### The volume per atom and effective electron mass of crystals of space group Cm

The following table contains the volume per atom and effective electron mass of 11 crystals of space group Cm. None of the values are measured. They were obtained from calculations with PBE in VASP 6.6.1.

| crystal | volume per atom (Å³) | electron mass (mₑ) |
|---|---|---|
| Al2GaInSiO8 | 10.8 | 0.367 |
| YSc3Al2N6 | 11.5 | 0.320 |
| AlB5P6 | 13.1 | 0.316 |
| Zr2HfTiO8 | 13.8 | 1.024 |
| Sc5InN6 | 13.8 | 0.551 |
| Al3GaB2AsP5 | 17.9 | 0.312 |
| Al8In2As5P5 | 23.2 | 0.349 |
| Mg3Zn3Se5S | 24.6 | 0.142 |
| In8AsP7 | 26.8 | 0.026 |
| Cd2TeS | 31.0 | 0.068 |
| Zn2CdHgTe4 | 32.9 | 0.035 |

In general, the volume per atom is smaller where the effective electron mass is larger, with some exceptions. Not every pair follows this rule. With 1.024 mₑ against 0.320 mₑ, Zr2HfTiO8 has a larger effective electron mass than YSc3Al2N6, but its volume per atom is larger: 13.8 Å³ compared with 11.5 Å³. Averaged over the 5 crystals that contain aluminium, the volume per atom is 15.3 Å³. For the remaining crystals the mean is 23.8 Å³. The volume per atom ranges from 10.8 Å³ for Al2GaInSiO8 to 32.9 Å³ for Zn2CdHgTe4.